The density and mean nearest-neighbour distance given below for 10 crystals of space group Immm come from calculations with SevenNet-l3i5 in SevenNet.

| crystal | density (g/cm³) | mean nearest-neighbour distance (Å) |
|---|---|---|
| K3BrCl2 | 2.16 | 3.204 |
| Zr2HfO6 | 7.51 | 2.208 |
| TaNb2N3 | 10.29 | 2.167 |
| Zr3HfO8 | 6.09 | 2.110 |
| YAl2N3 | 4.76 | 2.067 |
| Ca2CuO3 | 4.14 | 2.065 |
| HfNb3O8 | 6.52 | 2.058 |
| V2CrN3 | 6.20 | 2.044 |
| HfGeSn2O8 | 7.13 | 1.995 |
| TiV3O8 | 4.36 | 1.926 |

The largest mean nearest-neighbour distance in the table belongs to K3BrCl2, at 3.204 Å, while TiV3O8 has the smallest, at 1.926 Å. Sorting the crystals by density gives no clear ordering of the mean nearest-neighbour distance.